Calculated band gaps of crystals with the zinc-blende structure that contain nitrogen

For 6 crystals with the zinc-blende structure that contain nitrogen I ran WC calculations in FLEUR MaX-R8.1. The table shows the resulting band gaps. Before these calculations, the geometries had already been relaxed with r2SCAN. I didn't compute the mean atomic mass. It is simply worked out from the formula.

```
crystal,mean atomic mass (u),band gap (eV)
TiN,30.9,0.00
InN,64.4,0.00
VN,32.5,0.00
GaN,41.9,1.66
AlN,20.5,3.22
BN,12.4,4.34
```

The band gap drops steadily along BN 4.34 eV, AlN 3.22 eV, GaN 1.66 eV, InN 0.00 eV, where the only change is one element moving down the group. The mean atomic mass and the band gap run against each other fairly well: a higher mean atomic mass mostly means a smaller band gap, with some exceptions. I'd point to GaN and TiN as one exception. The mean atomic mass is 41.9 u for GaN and 30.9 u for TiN, while the band gap is 1.66 eV for GaN and 0.00 eV for TiN, so the band gap of GaN is larger despite its higher mean atomic mass.

WC usually gives smaller band gaps than experiment.